Band gap, density and mean nearest-neighbour distance of crystals of three elements

Listed below are the band gap, density and mean nearest-neighbour distance of 9 crystals of three elements. All values were calculated with GFN1-xTB using tblite.

| crystal | band gap (eV) | density (g/cm³) | mean nearest-neighbour distance (Å) |
|---|---|---|---|
| Si5Ge2C5 (Cm) | 0.0 | 2.94 | 1.873 |
| B4AsP3 (I-42m) | 1.8 | 3.58 | 1.988 |
| Si6Ge7Sn (R3) | 0.4 | 3.99 | 2.466 |
| TaSi7C8 (P3m1) | 0.0 | 4.24 | 1.939 |
| LiAg3I4 (P-43m) | 2.9 | 5.05 | 2.773 |
| NbMo3S8 (Pmm2) | 0.0 | 5.09 | 2.443 |
| CdAg2I4 (I-42m) | 2.7 | 5.23 | 2.833 |
| Ag2BrCl (Fd-3m) | 1.8 | 5.88 | 2.829 |
| W2SeS3 (Pmc2_1) | 1.6 | 8.62 | 2.431 |

Where the band gap is larger, the mean nearest-neighbour distance is usually larger too. This does not hold for B4AsP3 and Si6Ge7Sn. The band gap of B4AsP3 is larger, 1.8 eV against 0.4 eV, while its mean nearest-neighbour distance is smaller, 1.988 Å against 2.466 Å. For the 3 crystals that contain silver, the band gap averages 2.5 eV. The remaining crystals average 0.6 eV.